Using UPET 0.3.1 with PET-OMat-S, the mean nearest-neighbour distance and surface energy were calculated for 12 films with (001) faces that contain molybdenum. The table below shows what came out.

| crystal | crystal structure | film | mean nearest-neighbour distance (Å) | surface energy (J/m²) |
|---|---|---|---|---|
| Ta6Mo(001) | C2/m | 21.7 Å | 2.778 | 2.69 |
| WMo2(001) | Fmmm | 13.3 Å | 2.692 | 2.80 |
| W2Mo(001) | I4/mmm | 14.2 Å | 2.690 | 3.90 |
| TiMo2(001) | Fmmm | 6.6 Å | 2.676 | 2.76 |
| Mo(001) | bcc | 6.3 Å | 2.603 | 3.11 |
| MoSi2(001) | I4/mmm | 11.8 Å | 2.558 | 2.12 |
| W2MoSi4Ge2(001) | C2 | 20.1 Å | 2.541 | 1.21 |
| W2MoSi6(001) | C222 | 19.9 Å | 2.527 | 1.63 |
| TiMo2Si6(001) | C222 | 13.0 Å | 2.507 | 1.81 |
| TiMoSi4(001) | P2/c | 8.9 Å | 2.487 | 1.86 |
| AlMoB(001) | Cmcm | 10.8 Å | 2.146 | 2.67 |
| MoPbO4(001) | I4_1/a | 9.0 Å | 1.913 | 0.22 |

- The crystal with the largest mean nearest-neighbour distance is Ta6Mo(001) (2.778 Å), and the one with the smallest mean nearest-neighbour distance is MoPbO4(001) (1.913 Å).
- Comparing any two crystals in the table, the one with the higher surface energy will usually have the larger mean nearest-neighbour distance too. This is a general pattern rather than a rule without exceptions.
- We can see an exception when we compare AlMoB(001) with W2MoSi4Ge2(001). AlMoB(001) has the higher surface energy (2.67 J/m² against 1.21 J/m²), and yet its mean nearest-neighbour distance of 2.146 Å is smaller than the 2.541 Å of W2MoSi4Ge2(001).
- A second exception appears when we compare Mo(001) with Ta6Mo(001). The surface energy of Mo(001) is 3.11 J/m², against 2.69 J/m² for Ta6Mo(001), yet its mean nearest-neighbour distance of 2.603 Å is smaller than the 2.778 Å of Ta6Mo(001).
- For Ta6Mo(001) the surface energy is 2.69 J/m², and for AlMoB(001) it is 2.67 J/m², which is very close. The mean nearest-neighbour distance of the two is not close at all: 2.778 Å compared with 2.146 Å.